The table lists 14 crystals that contain vanadium with their volume per atom and formation energy, calculated with PBE+U in VASP.

| crystal | volume per atom (Å³) | formation energy (eV/atom) |
|---|---|---|
| LiVAg2O4 (Pmn2_1) | 13.88 | -1.648 |
| V2CdCoO7 (Ima2) | 11.51 | -1.945 |
| Na2LiVO3 (Pnnm) | 13.53 | -1.948 |
| KV4Bi5O18 (Cm) | 14.65 | -2.064 |
| Li2V2NiO7 (P2_1) | 15.77 | -2.155 |
| SrV3Mn4O12 (R-3) | 10.86 | -2.252 |
| Mg2VO4 (I4_1/amd) | 10.71 | -2.811 |
| Ba5V2SbO10 (Cm) | 16.98 | -2.813 |
| VMnOF5 (P3_1) | 14.84 | -2.851 |
| Ba3Sr2V4O15 (P-3m1) | 13.09 | -2.870 |
| Nb2VO6 (P4_2/mnm) | 12.13 | -2.875 |
| LiVFeF6 (P4_2nm) | 11.91 | -3.032 |
| CsV2F7 (C2/c) | 16.49 | -3.232 |
| MgVOF3 (C222_1) | 12.81 | -3.271 |

The formation energy is of no clear help in judging the volume per atom for these crystals. The formation energy of CsV2F7 (-3.232 eV/atom) is close to that of MgVOF3 (-3.271 eV/atom). Their volumes per atom, 16.49 Å³ and 12.81 Å³, differ clearly. The highest formation energy in the table is found for LiVAg2O4 (-1.648 eV/atom), the lowest for MgVOF3 (-3.271 eV/atom). The 4 crystals that contain fluorine have a mean formation energy of -3.096 eV/atom, the others one of -2.338 eV/atom. Calculations of this kind do not show whether all of these crystals can be made. Some of them exist only on paper.